The table lists the defect formation energy and gap between filled and empty levels of 9 point defects in crystals that contain selenium. All values were calculated with r2SCAN+D3(BJ) in the unnamed code.

| crystal | crystal structure | defect | defect formation energy (eV) | gap between filled and empty levels (eV) |
|---|---|---|---|---|
| InSe | R3m | Se vacancy (site 2 of 2), cell of 27 atoms | 2.63 | 0.860 |
| PtSnSe2S2 | P3m1 | O interstitial, cell of 25 atoms | -0.82 | 0.625 |
| Se | P3_221 | Se vacancy, cell of 26 atoms | 1.43 | 0.333 |
| Mo4Te3Se4S | P3m1 | Se-on-S antisite, cell of 48 atoms | 0.33 | 0.167 |
| WMo3Se6S2 | Cm | Mo vacancy (site 1 of 3), cell of 23 atoms | 5.61 | 0.162 |
| W4Se5S3 | Cm | S-on-W antisite (site 4 of 4), cell of 24 atoms | 5.35 | 0.102 |
| Sb6Te4Se4S | Cm | Sb vacancy (site 1 of 4), cell of 29 atoms | 1.38 | 0.000 |
| Bi2TeSe2 | R-3m | Bi-on-Se antisite, cell of 35 atoms | 1.28 | 0.000 |
| Zr2TiSe4S2 | P3m1 | Se vacancy (site 4 of 4), cell of 35 atoms | 3.70 | 0.000 |

The range of the defect formation energy runs from -0.82 eV for the O interstitial in PtSnSe2S2 to 5.61 eV for the Mo vacancy in WMo3Se6S2. There is no clear tendency linking the gap between filled and empty levels to the defect formation energy here. Split the table into two groups. The 3 crystals that contain tellurium average 1.00 eV in defect formation energy. The rest average 2.98 eV.

We treat only neutral defects. The energies assume atoms come from or go to the pure elements.